### Maximum atomic spin moment and band gap on the k-point mesh of selected crystals of four elements

Using VASP at the r2SCAN level, the maximum atomic spin moment and band gap on the k-point mesh were obtained for 15 crystals of four elements. They are listed below. The geometries used here come from relaxations with PBE+U. A gap below 0.1 eV counts as zero. The mean atomic mass is fixed by the formula and is not an output of the calculations.

| crystal | structure | max. spin moment of an atom (μB) | mean atomic mass (u) | gap on the k-point mesh (eV) |
|---|---|---|---|---|
| NaVZnO4 | Cmcm | 0.0 | 29.0 | 3.37 |
| Sr2NiB6O12 | R-3 | 1.7 | 23.4 | 3.29 |
| LiScV2O7 | C2 | 0.0 | 24.2 | 3.13 |
| Ba2NiSe3O9 | P-1 | 1.7 | 47.6 | 2.73 |
| NaSr3VO6 | R-3c | 0.0 | 39.3 | 2.06 |
| Sr3MgV2O9 | P-3m1 | 0.0 | 35.5 | 1.41 |
| MgGa3CoO7 | Cmme | 3.0 | 33.7 | 1.15 |
| SrTaMnO5 | C2/c | 3.6 | 50.4 | 1.02 |
| CaCrOF4 | Fdd2 | 2.1 | 26.3 | 0.91 |
| Li2Cr2TeO6 | C2/m | 3.6 | 31.0 | 0.62 |
| Na4CrAuO5 | Cmcm | 2.8 | 38.3 | 0.60 |
| CrCoCuF6 | P4_2nm | 3.1 | 32.1 | 0.29 |
| RbK2Cr8O17 | Cm | 2.6 | 30.4 | 0.00 |
| Ca3LaVO6 | C2/c | 1.8 | 36.9 | 0.00 |
| Mn4ZnAlO8 | F-43m | 4.0 | 31.4 | 0.00 |

On the whole, the band gap on the k-point mesh is smaller where the maximum atomic spin moment is larger. The tendency does not hold for SrTaMnO5 and Ca3LaVO6. Although SrTaMnO5 has the larger maximum atomic spin moment of the two (3.6 μB, 1.8 μB), its band gap on the k-point mesh of 1.02 eV is larger than the 0.00 eV of Ca3LaVO6. The mean maximum atomic spin moment is 0.4 μB over the 5 crystals that contain vanadium and 2.8 μB over the remainder.